# Crystals that contain platinum compared by densities of states near the Fermi level

The table lists densities of states near the Fermi level for 9 crystals that contain platinum, calculated with SCAN in VASP. The geometries were taken from an earlier relaxation with LDA. The mean atomic mass is fixed by the chemical formula rather than computed.

| crystal | structure | DOS within 0.2 eV of the Fermi level (states/eV per atom) | mean atomic mass (u) |
|---|---|---|---|
| HgPtPb | Imma | 0.381 | 201 |
| InPtPb | Imma | 0.250 | 172 |
| CdPtPb | Imma | 0.348 | 172 |
| AlPtPb | Imma | 0.242 | 143 |
| Ba6PtSnO2 | P4/mmm | 0.504 | 117 |
| Zr4ZnPt | C2/m | 0.658 | 104 |
| Pd2Pt2Si3Ge | Pm | 0.235 | 95 |
| FeCoNi4Pt2 | Pmmm | 0.770 | 92 |
| Cu3PtAs2 | P-4m2 | 0.356 | 89 |

We see no clear relation between the mean atomic mass and the density of states near the Fermi level here. FeCoNi4Pt2 tops the table in density of states near the Fermi level with 0.770 states/eV per atom, while Pd2Pt2Si3Ge comes last with 0.235 states/eV per atom. Of the crystals in the table, 4 contain lead. Their mean density of states near the Fermi level is 0.305 states/eV per atom, and that of the others is 0.505 states/eV per atom. Calculations like these leave open whether every crystal can be made, and a few of them exist only on paper.